The table below lists the elastic constant C13 and formation energy of 18 crystals of space group R3m, as calculated with PET-OMAD-S in UPET 0.3.1. The column of mean atomic mass followed from the formula alone and was not part of the calculated results.

<table>
<tr><th>crystal</th><th>mean atomic mass (u)</th><th>C13 (GPa)</th><th>formation energy (eV/atom)</th></tr>
<tr><td>HfCdAu2Sn2</td><td>154</td><td>76.8</td><td>−0.28</td></tr>
<tr><td>BaZnGaPt</td><td>117</td><td>20.8</td><td>−0.57</td></tr>
<tr><td>GaIn6Sb7</td><td>115</td><td>25.6</td><td>−0.07</td></tr>
<tr><td>GePb2C2</td><td>102</td><td>22.9</td><td>0.88</td></tr>
<tr><td>GeTe</td><td>100</td><td>27.5</td><td>−0.10</td></tr>
<tr><td>Ge4SnTe2Se3</td><td>90</td><td>30.6</td><td>−0.21</td></tr>
<tr><td>Li4Au2GePb</td><td>88</td><td>33.7</td><td>−0.45</td></tr>
<tr><td>AlGa4As5</td><td>68</td><td>31.6</td><td>−0.33</td></tr>
<tr><td>In3BP4</td><td>60</td><td>47.1</td><td>0.05</td></tr>
<tr><td>Al3In2As3P2</td><td>60</td><td>37.0</td><td>−0.34</td></tr>
<tr><td>TiMoN</td><td>53</td><td>169.6</td><td>−0.95</td></tr>
<tr><td>B4Sb2AsP</td><td>49</td><td>57.7</td><td>0.17</td></tr>
<tr><td>Ga7AsN6</td><td>46</td><td>106.0</td><td>−0.43</td></tr>
<tr><td>CaZrPN</td><td>44</td><td>76.3</td><td>−1.38</td></tr>
<tr><td>Ti2NbN2</td><td>43</td><td>156.6</td><td>−1.53</td></tr>
<tr><td>HfSi4GeN8</td><td>34</td><td>116.6</td><td>−0.94</td></tr>
<tr><td>Be4CdS5</td><td>31</td><td>43.4</td><td>−0.93</td></tr>
<tr><td>ScTiCN</td><td>30</td><td>108.2</td><td>−1.39</td></tr>
</table>

A lower elastic constant C13 was usually found in the crystals whose mean atomic mass was higher. Compared with AlGa4As5, HfCdAu2Sn2 had a higher mean atomic mass, 154 u against 68 u, and yet a higher elastic constant C13, 76.8 GPa against 31.6 GPa, contrary to the tendency. Of the crystals in the table, TiMoN had the highest elastic constant C13, at 169.6 GPa, and BaZnGaPt the lowest, at 20.8 GPa.